# Calculated elastic constant C13 and volume per atom of crystals of space group P-3m1

The table below lists the elastic constant C13 and volume per atom of 11 crystals of space group P-3m1, all calculated with PBEsol in Quantum ESPRESSO 7.5.

| crystal | C13 (GPa) | volume per atom (Å³) |
|---|---|---|
| BaMg2Sb2 | 23.0 | 31.63 |
| Sn3Te2S | 39.1 | 28.26 |
| SrCd2As2 | 29.5 | 25.09 |
| NaLi2LaSb2 | 21.3 | 23.78 |
| SrAg2Se2 | 39.4 | 23.70 |
| AlIn2As3 | 64.9 | 21.10 |
| SrIn2H2 | 17.2 | 18.71 |
| GaTlAg2O4 | 92.1 | 13.81 |
| Zr2HfCN2 | 159.2 | 11.99 |
| Hf2TaC2N | 179.9 | 11.51 |
| AlGa2N3 | 83.0 | 9.04 |

The elastic constant C13 spans a range from 17.2 GPa for SrIn2H2 up to 179.9 GPa for Hf2TaC2N. Crystals with a higher elastic constant C13 tend to have a smaller volume per atom, though the rule is not without exceptions. The tendency does not hold for Sn3Te2S and SrIn2H2. Here the crystal with the higher elastic constant C13, Sn3Te2S (39.1 GPa against 17.2 GPa), has the larger volume per atom: 28.26 Å³ against 18.71 Å³. If we separate the 3 crystals that contain nitrogen from the rest, the mean elastic constant C13 is 140.7 GPa in the first group and 40.8 GPa in the second.